Results for elemental crystals: density and volume per atom

For 17 elemental crystals, the table lists density and volume per atom. These are calculated values, obtained with PBE in VASP.

| crystal | density (g/cm³) | volume per atom (Å³) |
|---|---|---|
| Ta (diamond) | 10.54 | 28.5 |
| Bi (Pmma) | 10.24 | 33.9 |
| Zn (bcc) | 7.02 | 15.5 |
| Sm (fcc) | 6.54 | 38.2 |
| Cd (Im-3m) | 6.38 | 29.2 |
| Ge (P6_3mc) | 5.90 | 20.4 |
| V (Ia-3d) | 5.43 | 15.6 |
| As (Fddd) | 4.94 | 25.2 |
| I (I4/mmm) | 4.85 | 43.4 |
| F (bcc) | 3.18 | 9.9 |
| Sc (P-3m1) | 3.05 | 24.5 |
| C (bcc) | 2.99 | 6.7 |
| S (P4_332) | 2.85 | 18.7 |
| F (Cmce) | 1.93 | 16.4 |
| Cl (diamond) | 1.75 | 33.5 |
| Ca (Ia-3d) | 1.31 | 50.8 |
| K (Pm-3n) | 0.87 | 74.7 |

The density ranges from 0.87 g/cm³ for K up to 10.54 g/cm³ for Ta. Comparing density with volume per atom across these crystals, I find no recognisable pattern. For reference, the density is simply the average atomic mass over the volume per atom. If you take the mass in u and the volume in Å³, a factor of 1.6605 converts the result to g/cm³. Bi and Cl have almost the same volume per atom (33.9 Å³ and 33.5 Å³), but their density differs clearly (10.24 g/cm³ against 1.75 g/cm³).